Crystals that contain gallium compared by band gap, maximum zone-centre phonon frequency without LO shift and minimum optical phonon frequency

The band gap, maximum zone-centre phonon frequency without LO shift and minimum optical phonon frequency shown here were calculated for 8 crystals that contain gallium with VASP at the PW91 level.

| crystal | structure | band gap (eV) | max. phonon at Γ, no LO shift (cm⁻¹) | min. optical phonon at Γ (cm⁻¹) |
|---|---|---|---|---|
| ScAl2GaN4 | P-42m | 2.9 | 691 | 206.21 |
| GaN | wurtzite | 1.7 | 656 | 136.70 |
| SrLi3GaTe4 | P-43m | 0.7 | 358 | 44.99 |
| AlGaSbAs | P3m1 | 0.0 | 343 | 49.15 |
| Li3GaPbTe4 | P-43m | 0.5 | 310 | 25.67 |
| GaFe3 | Fm-3m | 0.0 | 270 | 198.55 |
| GaAs | wurtzite | 0.2 | 254 | 56.39 |
| Ga3W | I4/mmm | 0.0 | 196 | 96.85 |

In general, the band gap increases with the maximum zone-centre phonon frequency without LO shift, though not in every case. The trend does not always hold. AlGaSbAs has a higher maximum zone-centre phonon frequency without LO shift than GaAs (343 cm⁻¹ against 254 cm⁻¹), yet its band gap is smaller: 0.0 eV compared with 0.2 eV.

Measured band gaps are usually larger than those calculated with PW91.